Each of the 10 crystals of three elements below is given with its density, mean nearest-neighbour distance and minimum direct gap. These were calculated with PBE+D3(BJ) in CP2K.

```json
[
  {"crystal": "Cu2AgN", "structure": "P4/mmm", "density (g/cm³)": 6.677, "mean nearest-neighbour distance (Å)": 1.96, "minimum direct gap (eV)": 0.2},
  {"crystal": "ZnPbTe2", "structure": "P-6m2", "density (g/cm³)": 5.959, "mean nearest-neighbour distance (Å)": 2.80, "minimum direct gap (eV)": 0.7},
  {"crystal": "SrZn2As2", "structure": "P-3m1", "density (g/cm³)": 5.550, "mean nearest-neighbour distance (Å)": 2.65, "minimum direct gap (eV)": 0.3},
  {"crystal": "NaZnAs", "structure": "P4/nmm", "density (g/cm³)": 4.624, "mean nearest-neighbour distance (Å)": 2.71, "minimum direct gap (eV)": 0.6},
  {"crystal": "AlAgS2", "structure": "P3m1", "density (g/cm³)": 4.603, "mean nearest-neighbour distance (Å)": 2.40, "minimum direct gap (eV)": 1.8},
  {"crystal": "AlGa3P4", "structure": "Pmm2", "density (g/cm³)": 3.682, "mean nearest-neighbour distance (Å)": 2.36, "minimum direct gap (eV)": 1.7},
  {"crystal": "Sr2TeCl2", "structure": "Ibam", "density (g/cm³)": 3.225, "mean nearest-neighbour distance (Å)": 2.93, "minimum direct gap (eV)": 2.5},
  {"crystal": "Al2AsP", "structure": "Cm", "density (g/cm³)": 3.088, "mean nearest-neighbour distance (Å)": 2.39, "minimum direct gap (eV)": 1.7},
  {"crystal": "Na3SbS4", "structure": "I-43m", "density (g/cm³)": 2.979, "mean nearest-neighbour distance (Å)": 2.58, "minimum direct gap (eV)": 1.6},
  {"crystal": "BPS4", "structure": "I222", "density (g/cm³)": 2.236, "mean nearest-neighbour distance (Å)": 1.95, "minimum direct gap (eV)": 2.1}
]
```

Crystals with a larger minimum direct gap mostly have a lower density. AlAgS2 and Na3SbS4 go against this. The minimum direct gap of AlAgS2 is larger, 1.8 eV against 1.6 eV. Yet its density is higher, 4.603 g/cm³ against 2.979 g/cm³. The mean minimum direct gap is 0.5 eV for the 3 crystals that contain zinc and 1.7 eV for the rest. The minimum direct gap ranges from 0.2 eV for Cu2AgN to 2.5 eV for Sr2TeCl2.